For 9 films with (11-20) faces, the mean nearest-neighbour distance and surface energy were computed with MACE-MPA-0, using MACE. The results are given in the table.

| crystal | crystal structure | film | mean nearest-neighbour distance (Å) | surface energy (J/m²) |
|---|---|---|---|---|
| AlGaInP3(11-20) | P3m1 | 8.0 Å | 2.38 | 0.64 |
| Ti2O(11-20) | CdI2 type | 6.0 Å | 2.05 | 1.83 |
| Al2CO(11-20) | P-6m2 | 6.9 Å | 1.93 | 1.28 |
| Ti2CN(11-20) | R-3m | 8.9 Å | 2.06 | 3.14 |
| NbN(11-20) | WC type | 11.7 Å | 2.17 | 2.40 |
| Pb2TeSe(11-20) | R-3m | 9.0 Å | 2.94 | 0.21 |
| Al3Cu4(11-20) | R-3m | 6.7 Å | 2.53 | 1.11 |
| CuAuSn2(11-20) | P-6m2 | 8.6 Å | 2.66 | 0.60 |
| GaP(11-20) | wurtzite | 9.7 Å | 2.35 | 0.67 |

The surface energy is highest for Ti2CN(11-20) (3.14 J/m²) and lowest for Pb2TeSe(11-20) (0.21 J/m²). The surface energy and the mean nearest-neighbour distance tend to move in opposite directions here: a higher surface energy usually comes with a smaller mean nearest-neighbour distance. Ti2CN(11-20) and Al2CO(11-20) go against this trend. Ti2CN(11-20) has the higher surface energy of the two (3.14 J/m² against 1.28 J/m²), yet its mean nearest-neighbour distance (2.06 Å) is larger than that of Al2CO(11-20) (1.93 Å).